Results for crystals that contain indium: effective hole mass and band gap

We calculated effective hole mass and band gap for 7 crystals that contain indium. The method was PBE+D3(BJ) and the program was GPAW 26.7.0. The results are collected in the table below.

\begin{tabular}{lrrr}
\hline
crystal & structure & hole mass (mₑ) & band gap (eV) \\
\hline
Al3GaIn4Se4S4 & Pm & 0.33 & 1.07 \\
ScInSe3 & P3m1 & 0.40 & 1.00 \\
Ga4In2Se3S3 & Cm & 0.27 & 0.85 \\
AlGa2In3Se4S2 & Cm & 0.25 & 0.74 \\
Ga3InSe4 & Cm & 0.17 & 0.58 \\
Ga2In6Se5S3 & Pm & 0.19 & 0.56 \\
GaIn5Se5S & P3m1 & 0.12 & 0.32 \\
\hline
\end{tabular}

Compare the columns for band gap and effective hole mass. Where the band gap is larger, the effective hole mass is mostly larger too. Al3GaIn4Se4S4 and ScInSe3 go against this tendency. Al3GaIn4Se4S4 has the larger band gap of the two (1.07 eV and 1.00 eV), but its effective hole mass of 0.33 mₑ is smaller than that of ScInSe3, which is 0.40 mₑ. The largest band gap in this set belongs to Al3GaIn4Se4S4, and the smallest band gap belongs to GaIn5Se5S. Their values are 1.07 eV and 0.32 eV.